Calculated data: minimum direct gaps of 13 crystals that contain oxygen. Method: G0W0@HSE06. Program: VASP. The calculations use structures relaxed beforehand with r2SCAN. The mean atomic mass is given for reference. It follows directly from the formula.

```json
[
  {"crystal": "ZrHf2TiO8", "structure": "C2/m", "mean atomic mass (u)": 52, "minimum direct gap (eV)": 4.641},
  {"crystal": "LaAl2BiO6", "structure": "P4/mmm", "mean atomic mass (u)": 50, "minimum direct gap (eV)": 4.917},
  {"crystal": "Na2BiSbO4", "structure": "C2", "mean atomic mass (u)": 55, "minimum direct gap (eV)": 2.590},
  {"crystal": "HfSnPb2O6", "structure": "P4/mmm", "mean atomic mass (u)": 81, "minimum direct gap (eV)": 3.653},
  {"crystal": "SrO", "structure": "rock salt", "mean atomic mass (u)": 52, "minimum direct gap (eV)": 5.779},
  {"crystal": "SrO2", "structure": "Cmcm", "mean atomic mass (u)": 40, "minimum direct gap (eV)": 6.223},
  {"crystal": "BaZrO3", "structure": "cubic perovskite", "mean atomic mass (u)": 55, "minimum direct gap (eV)": 5.461},
  {"crystal": "BiSbSeO2", "structure": "Cmmm", "mean atomic mass (u)": 88, "minimum direct gap (eV)": 1.675},
  {"crystal": "Ba2HfTiO6", "structure": "P4mm", "mean atomic mass (u)": 60, "minimum direct gap (eV)": 4.617},
  {"crystal": "Cs2BiSbO4", "structure": "C2", "mean atomic mass (u)": 83, "minimum direct gap (eV)": 4.123},
  {"crystal": "Ba2ZrTiO6", "structure": "P4mm", "mean atomic mass (u)": 51, "minimum direct gap (eV)": 4.465},
  {"crystal": "Zr2SiGeO8", "structure": "I-4m2", "mean atomic mass (u)": 34, "minimum direct gap (eV)": 7.642},
  {"crystal": "CdTiO3", "structure": "R3c", "mean atomic mass (u)": 42, "minimum direct gap (eV)": 4.333}
]
```

Minimum direct gap and mean atomic mass tend to move in opposite directions. Where the minimum direct gap is larger, the mean atomic mass is mostly lower. BaZrO3 goes against this: its minimum direct gap is larger than that of CdTiO3 (5.461 eV against 4.333 eV), yet its mean atomic mass is higher (55 u against 42 u). Zr2SiGeO8 has the largest minimum direct gap in the table, 7.642 eV. BiSbSeO2 has the smallest minimum direct gap, 1.675 eV. Mean minimum direct gap: 2.796 eV for the 3 crystals that contain antimony, 5.173 eV for the rest.